## Calculated maximum zone-centre phonon frequency without LO shift and formation energy for crystals of 5 elements

This memo covers 11 crystals of 5 elements. For each, maximum zone-centre phonon frequency without LO shift and formation energy were calculated with rVV10, using the unnamed plane-wave code. Caveat: a calculated result does not mean the crystal can be made. Some of these crystals exist only on paper.

```
crystal        structure  max. phonon at Γ, no LO shift (cm⁻¹)  formation energy (eV/atom)
H2SeC6S2I2           P-1                               3132.82                      0.1631
H2C9S2I2N2           P-1                               3104.72                      0.0809
CuH12C4I2N20        P4nc                               3445.62                      0.0273
H2C6S2I2O            P-1                               3142.61                     −0.0340
Cu2C2SN2O             Pm                               2152.86                     −0.1038
CuH12C4N20F2        P4nc                               3413.36                     −0.1107
H5C9SClO             P-1                               3130.24                     −0.1968
NiH12C12N2Cl4        P-1                               3159.33                     −0.2647
TeH2C10O2F4          P-1                               3180.07                     −0.4337
PH2C8OF3             P-1                               3153.77                     −0.4431
HgH4C3NF2            P-1                               3131.52                     −0.5118
```

The formation energy of H2SeC6S2I2 is the highest in the set (0.1631 eV/atom). The formation energy of HgH4C3NF2 is the lowest (−0.5118 eV/atom). There is no clear trend between the maximum zone-centre phonon frequency without LO shift and the formation energy here.